**Values of mean nearest-neighbour distance, density of states near the Fermi level and density across crystals that contain tellurium**

This table holds the mean nearest-neighbour distance, density of states near the Fermi level and density for 8 crystals that contain tellurium. None of it is measured: the numbers were computed with LDA, using SIESTA 5.4.2. Keep in mind that the mean atomic mass is fixed by the formula and is not an output of the calculations. Expect LDA to give volumes slightly below the measured ones, and densities slightly above.

```
crystal       structure  mean nearest-neighbour distance (Å)  DOS within 0.2 eV of the Fermi level (states/eV per atom)  mean atomic mass (u)  density (g/cm³)
SnTe2            P6_3mc                                2.990                                                      0.515                 124.6              6.9
Zr2Pb2Te3Se3       Amm2                                2.773                                                      0.258                 121.7              6.5
Mn4Te3Se          Pm-3m                                2.728                                                      0.842                  85.2              7.0
ZrSnTe2Se2         P2/m                                2.776                                                      0.401                 103.8              6.1
PtMoTeSe3          P3m1                                2.578                                                      0.569                 109.3              8.6
AlNi2AgTe4        I-42m                                2.498                                                      0.638                  95.3              6.2
Ir2TeSe3           P3m1                                2.542                                                      0.710                 124.8             10.0
As4Te3             R-3m                                2.793                                                      0.084                  97.5              6.4
```

On the whole, the mean nearest-neighbour distance goes down as the density of states near the Fermi level goes up. Expect some exceptions. An exception to watch for is SnTe2. Its density of states near the Fermi level of 0.515 states/eV per atom is above the 0.258 states/eV per atom of Zr2Pb2Te3Se3, and still its mean nearest-neighbour distance (2.990 Å) is larger than that of Zr2Pb2Te3Se3 (2.773 Å). No crystal in the table has a mean nearest-neighbour distance above that of SnTe2 (2.990 Å) or below that of AlNi2AgTe4 (2.498 Å).